### Calculated mean nearest-neighbour distance and surface energy for films with (11-20) faces that contain arsenic

For this report, 6 films with (11-20) faces that contain arsenic were studied. Their mean nearest-neighbour distance and surface energy, as calculated with PET-MAD-S 1.6 in UPET 0.3.1, are shown in the table.

```
crystal             crystal structure    film  mean nearest-neighbour distance (Å)  surface energy (J/m²)
In2SbAs(11-20)                    R3m   4.4 Å                               2.6510                  0.423
Al2In3As5(11-20)                  R3m   4.2 Å                               2.4939                  0.530
Al2Ga2SbAs3(11-20)                R3m   8.2 Å                               2.4601                  0.685
AlAs(11-20)                  wurtzite  10.1 Å                               2.4296                  0.767
Ga2In2As3P(11-20)                 R3m   4.1 Å                               2.4223                  0.476
GaInBAs3(11-20)                  P3m1   7.9 Å                               2.2660                  0.385
```

In2SbAs(11-20) has the largest mean nearest-neighbour distance in the table (2.6510 Å), while the smallest mean nearest-neighbour distance belongs to GaInBAs3(11-20) (2.2660 Å). Knowing the surface energy of a crystal here does not say much about its mean nearest-neighbour distance.